Results for crystals of four elements: mean nearest-neighbour distance and Debye temperature

The table lists the mean nearest-neighbour distance and Debye temperature of 9 crystals of four elements, calculated with MACE-MPA-0 in MACE 0.3.16. Not all of the crystals considered here are known to be obtainable, since calculations of this kind cannot decide the question, and some exist only on paper.

| crystal | structure | mean nearest-neighbour distance (Å) | elastic Debye temperature (K) |
|---|---|---|---|
| Ca6SnPbO2 | Fm-3m | 2.647 | 360 |
| MgZn2Te2Se | Cm | 2.609 | 214 |
| Zn2BeHgTe4 | Pm | 2.602 | 199 |
| CoCuAgRh | P1 | 2.545 | 304 |
| Zr3Ta3Al2C4 | P3m1 | 2.354 | 487 |
| Ba2HfPbO6 | P4/mmm | 2.286 | 394 |
| SrCaSn2O6 | Fm-3m | 2.214 | 538 |
| TaV2CN2 | Amm2 | 2.125 | 587 |
| HfSiSn2O8 | Cmmm | 1.930 | 577 |

On the whole, a larger mean nearest-neighbour distance goes with a lower Debye temperature. Compare Ca6SnPbO2 and Zn2BeHgTe4: the first has the larger mean nearest-neighbour distance, 2.647 Å against 2.602 Å, but its Debye temperature is higher, 360 K against 199 K. The largest mean nearest-neighbour distance in the table belongs to Ca6SnPbO2, the smallest mean nearest-neighbour distance to HfSiSn2O8.